For 19 crystals of space group R-3m that contain cadmium, we calculated the mean nearest-neighbour distance and density. The calculations used PBEsol and were carried out in VASP 6.6.1. No calculation was needed for the mean atomic mass. The chemical formula fixes it.

| crystal | mean nearest-neighbour distance (Å) | mean atomic mass (u) | density (g/cm³) |
|---|---|---|---|
| Sr2TlCdHg4 | 3.1763 | 161.8 | 10.41 |
| CdAu | 2.9124 | 154.7 | 14.05 |
| Sr2AlCdHg4 | 3.1487 | 139.6 | 9.49 |
| CdPb3Se2S2 | 2.9107 | 119.5 | 7.81 |
| Cd6BiAs3 | 2.7523 | 110.8 | 7.09 |
| Zn4CdCoAu2 | 2.5671 | 103.4 | 11.62 |
| CdSnSe2 | 2.8709 | 97.3 | 6.62 |
| Ga3Cd5 | 2.9606 | 96.4 | 8.00 |
| SrCd2As2 | 2.7476 | 92.5 | 5.97 |
| Cd5Se4S | 2.7884 | 91.0 | 6.91 |
| Cd6AsP3 | 2.6645 | 84.2 | 5.87 |
| Cd5Se2S3 | 2.7382 | 81.6 | 6.52 |
| LiCd | 2.9588 | 59.7 | 5.29 |
| CdPtF6 | 1.9942 | 52.7 | 5.43 |
| Zn3CdO4 | 2.1676 | 46.6 | 7.34 |
| MgCdO2 | 2.1915 | 42.2 | 6.26 |
| K2CdSe2O6 | 1.9662 | 40.4 | 4.16 |
| BaCdC2O6 | 1.5553 | 37.0 | 4.54 |
| Mg5Cd2O7 | 2.1497 | 32.7 | 5.23 |

Of all the crystals here, Sr2TlCdHg4 has the largest mean nearest-neighbour distance, at 3.1763 Å. BaCdC2O6 has the smallest, at 1.5553 Å. The mean nearest-neighbour distance and the mean atomic mass mostly move together. A larger mean nearest-neighbour distance usually comes with a higher mean atomic mass. Compare LiCd with Zn4CdCoAu2. The mean nearest-neighbour distance is 2.9588 Å for LiCd and 2.5671 Å for Zn4CdCoAu2. The mean atomic mass is 59.7 u for LiCd and 103.4 u for Zn4CdCoAu2. So LiCd has the larger mean nearest-neighbour distance but the lower mean atomic mass. By mean nearest-neighbour distance, CdPb3Se2S2 and LiCd are close to twins, at 2.9107 Å and 2.9588 Å. By mean atomic mass, they are clearly apart, at 119.5 u and 59.7 u.